## Calculated densities of states near the Fermi level of crystals of two elements

For this numerical experiment the densities of states near the Fermi level of 16 crystals of two elements were calculated with PBE, using FLEUR MaX-R8.1, and the results are collected in the following table. The mean atomic mass listed for each crystal follows from its formula alone and does not come from the calculations.

| crystal | mean atomic mass (u) | DOS within 0.2 eV of the Fermi level (states/eV per atom) |
|---|---|---|
| HfC (NiAs type) | 95 | 0.229 |
| ZnNi (CsCl type) | 62 | 0.600 |
| ScZn3 (P6_3/mmc) | 60 | 0.510 |
| ScBi (rock salt) | 127 | 0.198 |
| PdSi (NiAs type) | 67 | 0.465 |
| TiW2 (Fmmm) | 139 | 1.014 |
| YP (rock salt) | 60 | 0.105 |
| Nb2Mn (P-3m1) | 80 | 0.782 |
| PdSi (CsCl type) | 67 | 0.378 |
| GaP (rock salt) | 50 | 0.553 |
| Al2Cu (antifluorite) | 39 | 0.286 |
| LaMg2 (cubic Laves) | 63 | 0.954 |
| Ag3Pd (Pnnm) | 108 | 0.352 |
| In5Bi (R-3m) | 131 | 0.319 |
| Ni3N (P6_322) | 48 | 0.597 |
| ZrPt (CsCl type) | 143 | 1.010 |

The values of density of states near the Fermi level give no useful indication of the mean atomic mass within this set of crystals. The density of states near the Fermi level spans a range from 0.105 states/eV per atom for YP up to 1.014 states/eV per atom for TiW2.